The Fermi velocities of crystals of two elements from calculation

Using FLEUR MaX-R8.1, I obtained the Fermi velocities of 12 crystals of two elements at the LDA (VWN) level. These calculated values are listed in the table. Before these calculations, I had relaxed all structures with PBE+D3(BJ). The mean atomic mass is given for reference and comes from the chemical formula, not from any calculation.

| crystal | structure | mean Fermi velocity (×10⁵ m/s) | mean atomic mass (u) |
|---|---|---|---|
| GaSe | NiAs type | 8.674 | 74.35 |
| InS | rock salt | 7.819 | 73.44 |
| MoN | I4/mmm | 4.765 | 54.98 |
| CrBr2 | CdI2 type | 1.476 | 70.60 |
| CuI2 | P4/mmm | 5.619 | 105.78 |
| HgS | NiAs type | 4.370 | 116.33 |
| PdBi2 | I4/mmm | 8.920 | 174.79 |
| VSe2 | CdI2 type | 3.084 | 69.63 |
| InP | P4/nmm | 3.894 | 72.90 |
| CuSe | P4/nmm | 4.831 | 71.26 |
| TiS2 | P-3m1 | 3.568 | 37.33 |
| NiTe | R-3m | 5.288 | 93.15 |

The calculated Fermi velocity is lowest for CrBr2, with 1.476 ×10⁵ m/s, and highest for PdBi2, with 8.920 ×10⁵ m/s. The mean atomic mass and the Fermi velocity broadly go together in this table. A higher mean atomic mass usually comes with a higher Fermi velocity. The trend breaks down for HgS relative to InS. Its mean atomic mass is higher, at 116.33 u against 73.44 u, but its Fermi velocity is lower, at 4.370 ×10⁵ m/s against 7.819 ×10⁵ m/s. A further exception is found for CrBr2 and MoN: CrBr2 has the higher mean atomic mass (70.60 u against 54.98 u), yet its Fermi velocity of 1.476 ×10⁵ m/s is lower than the 4.765 ×10⁵ m/s of MoN.